This section collects band gap, ionisation energy and electron affinity for 12 films with (100) faces. The values are results of HSE06@PBE calculations carried out with GPAW 26.7.0. The geometries were taken from an earlier relaxation with PBE.

| crystal | crystal structure | film | band gap (eV) | ionisation energy (eV) | electron affinity (eV) |
|---|---|---|---|---|---|
| Ta2O5(100) | Cmmm | 3.9 Å | 4.787 | 7.99 | 3.20 |
| GeO2(100) | rutile | 9.0 Å | 3.600 | 9.77 | 6.17 |
| LiBeP(100) | P4/nmm | 3.6 Å | 2.496 | 4.53 | 2.03 |
| AlGaO3(100) | C2/m | 5.2 Å | 3.963 | 8.05 | 4.09 |
| BaCdSbF(100) | P4/nmm | 9.3 Å | 1.308 | 3.52 | 2.21 |
| MgGeN2(100) | Pna2_1 | 13.9 Å | 2.550 | 5.75 | 3.20 |
| BaSrF4(100) | Pmn2_1 | 8.0 Å | 7.874 | 8.78 | 0.90 |
| YTaO4(100) | I-4m2 | 8.0 Å | 5.406 | 7.79 | 2.38 |
| Ga2AsP(100) | – | 8 Å, As at the surface | 2.205 | 5.73 | 3.53 |
| Na2HgO2(100) | I4/mmm | 3.5 Å | 3.180 | 4.48 | 1.30 |
| Al4GaP5(100) | I-4 | 13.1 Å | 1.494 | 5.98 | 4.48 |
| BiSbSe3(100) | Pnma | 5.8 Å | 1.454 | 5.73 | 4.28 |

The highest ionisation energy in the table belongs to GeO2(100), at 9.77 eV, and the lowest to BaCdSbF(100), at 3.52 eV. When the crystals are compared pairwise, the one with the larger band gap mostly has the higher ionisation energy too. Against this trend, Na2HgO2(100) has a larger band gap than Al4GaP5(100) (3.180 eV versus 1.494 eV), and still the ionisation energy of Na2HgO2(100) is lower: 4.48 eV against 5.98 eV. Averaged over the 5 crystals that contain oxygen, the ionisation energy is 7.62 eV. For the remaining crystals the average is 5.72 eV.